**Films with (100) faces: calculated mean nearest-neighbour distance, work function and density of states near the Fermi level**

We calculated the mean nearest-neighbour distance, work function and density of states near the Fermi level of 9 films with (100) faces with LDA in SIESTA 5.4.2, and the table collects the results.

```
crystal          crystal structure                     film  mean nearest-neighbour distance (Å)  work function (eV)  DOS within 0.2 eV of the Fermi level (states/eV per atom)
Li5Al9In6(100)                   –  10 Å, In at the surface                               2.8082                 4.1                                                      0.370
Al4CuRu(100)                  I422                    6.0 Å                               2.4787                 4.2                                                      0.681
LiCdFe2As2(100)                  –   8 Å, Cd at the surface                               2.4317                 4.5                                                      0.697
InSb(100)                    I-4m2                    8.7 Å                               2.9691                 4.6                                                      0.402
NiGe(100)                        –   8 Å, Ge at the surface                               2.3349                 4.6                                                      0.614
LiFe2AgAs2(100)                  –   8 Å, Ag at the surface                               2.4107                 4.8                                                      0.770
WP(100)                       Pnma                    5.7 Å                               2.4158                 5.1                                                      0.549
CoReB(100)                       –   8 Å, Co at the surface                               2.1163                 5.4                                                      0.841
IrRuO4(100)                P-42_1m                    8.9 Å                               1.9159                 5.9                                                      0.785
```

IrRuO4(100) has the largest work function in the table, 5.9 eV, and Li5Al9In6(100) the smallest, 4.1 eV. A larger work function tends to go with a smaller mean nearest-neighbour distance in this table.

For InSb(100) and Al4CuRu(100), the work function is 4.6 eV and 4.2 eV, and the mean nearest-neighbour distance is 2.9691 Å and 2.4787 Å. Here the crystal with the larger work function has the larger mean nearest-neighbour distance, against the tendency. A mean work function of 4.5 eV holds for the 3 crystals that contain lithium, against 5.0 eV for the rest.